Crystals that contain silicon: calculated static permittivity, bulk modulus and refractive index

The static permittivity, bulk modulus and refractive index of 16 crystals that contain silicon were determined by PBE calculations in VASP 6.6.1 and are presented below.

```
crystal        structure  static relative permittivity  bulk modulus (GPa)  long-wavelength refractive index
Na2AlInSi4O12         C2                          7.86                 105                              1.72
SiGe3C4            P-43m                         11.01                 182                              2.80
ZrSiN2O             P2_1                          8.57                  86                              2.06
SiC             wurtzite                         10.56                 213                              2.66
ZrSi5C6             P31m                         15.57                 197                              3.02
YTaSi2O8           I-4m2                         13.50                 200                              2.04
Li8SiGeO8           Amm2                          7.38                  87                              1.69
LuNbSi2O8          I-4m2                         14.96                 197                              2.13
Si3SnC4            P-43m                         11.62                 186                              2.82
ZnSiN2              R-3m                         53.84                 230                              2.63
SiSb2O7           P6_3/m                         10.46                  49                              1.94
LaNbSi2O8          I-4m2                         20.34                 168                              2.15
Si3CO8                C2                          4.83                  34                              1.59
HfTiSiGeO8         I-4m2                         25.88                 209                              2.26
TiSiC2               R3m                         19.94                 179                              3.62
Hf2SiSnO8             P2                         21.41                 196                              2.12
```

- The bulk modulus ranges from 34 GPa for Si3CO8 to 230 GPa for ZnSiN2.
- In general, the bulk modulus is higher where the static permittivity is higher, although the relation is not strict.
- This tendency is not without exceptions. Although LaNbSi2O8 has the higher static permittivity (20.34 against 10.56 for SiC), its bulk modulus of 168 GPa is lower than that of SiC, 213 GPa.
- The mean bulk modulus is 133 GPa for the 10 crystals that contain oxygen and 198 GPa for all others.
- A similar static permittivity does not imply a similar bulk modulus, as the case of SiC (10.56, 213 GPa) and SiSb2O7 (10.46, 49 GPa) shows.